For 16 crystals of space group Cm, the volume per atom and density were calculated with LDA using SIESTA. The results are tabulated below.

| crystal | volume per atom (Å³) | density (g/cm³) |
|---|---|---|
| In2Ag2Si | 18.811 | 8.4 |
| HfCu2SnO4 | 12.969 | 7.8 |
| GaIn5N6 | 14.633 | 6.9 |
| Y3Al2In3N8 | 12.001 | 6.7 |
| GaIn5AsN5 | 16.326 | 6.7 |
| HfNbSn2Se8 | 23.930 | 6.6 |
| GaSbTeSe2 | 25.104 | 6.3 |
| Nb4TeSe4S3 | 21.006 | 6.0 |
| TaNbPdS6 | 17.992 | 5.9 |
| AlIn4As3N2 | 21.220 | 5.8 |
| In4SbAs3 | 29.261 | 5.7 |
| CdCu2SnSe3S | 23.065 | 5.6 |
| AlIn5Sb4As2 | 30.718 | 5.6 |
| HfGeSn2P4 | 24.618 | 5.2 |
| GaAlSb2 | 28.477 | 5.0 |
| Mg5CdSe4S2 | 24.916 | 3.4 |

The largest volume per atom in the table belonged to AlIn5Sb4As2 (30.718 Å³), the smallest to Y3Al2In3N8 (12.001 Å³). In general, the density was lower where the volume per atom was larger. An exception appeared between GaSbTeSe2 and CdCu2SnSe3S. The volume per atom was 25.104 Å³ for GaSbTeSe2 and 23.065 Å³ for CdCu2SnSe3S, but the density was 6.3 g/cm³ and 5.6 g/cm³, so the density of GaSbTeSe2 was higher. Although its volume per atom was larger, GaSbTeSe2 had the higher density of the two. This followed from its higher mean atomic mass (95.41 u for GaSbTeSe2, 78.40 u for CdCu2SnSe3S), since density is mean atomic mass over volume per atom. For the 4 entries that contain antimony, the mean volume per atom came to 28.390 Å³. For the others it came to 19.291 Å³. Compared with measurement, LDA volumes are usually a little smaller and LDA densities a little higher.